For 12 crystals that contain phosphorus, the density and longitudinal speed of sound were calculated with MACE-MPA-0, using MACE. The results are given in the following table.

<table>
<tr><th>crystal</th><th>structure</th><th>density (g/cm³)</th><th>longitudinal speed of sound (km/s)</th></tr>
<tr><td>B4PN3</td><td>Cm</td><td>3.2</td><td>11.436</td></tr>
<tr><td>Al2In3As3P2</td><td>R3m</td><td>4.4</td><td>4.797</td></tr>
<tr><td>Y2Mg3P4</td><td>P-43m</td><td>2.6</td><td>5.550</td></tr>
<tr><td>CdGeP2</td><td>I-42d</td><td>4.4</td><td>4.696</td></tr>
<tr><td>Al2Ga4As3P3</td><td>P1</td><td>4.0</td><td>5.722</td></tr>
<tr><td>Al2Ga4SbAs2P3</td><td>Cm</td><td>4.2</td><td>5.417</td></tr>
<tr><td>In3AsP2</td><td>I-4m2</td><td>4.8</td><td>4.524</td></tr>
<tr><td>Al2InP2N</td><td>Pm</td><td>3.7</td><td>6.218</td></tr>
<tr><td>In4Sb2AsP</td><td>Cm</td><td>5.2</td><td>3.671</td></tr>
<tr><td>MgInPO5</td><td>P2_1/c</td><td>3.9</td><td>4.769</td></tr>
<tr><td>RbNiP3O9</td><td>R3</td><td>2.9</td><td>5.177</td></tr>
<tr><td>MgZr2P3Cl</td><td>P4/mmm</td><td>3.9</td><td>6.529</td></tr>
</table>

Crystals with a higher density generally had a lower longitudinal speed of sound. This did not hold for MgZr2P3Cl and RbNiP3O9. The density of MgZr2P3Cl, 3.9 g/cm³, exceeded that of RbNiP3O9, 2.9 g/cm³, but the longitudinal speed of sound of MgZr2P3Cl was higher, at 6.529 km/s against 5.177 km/s.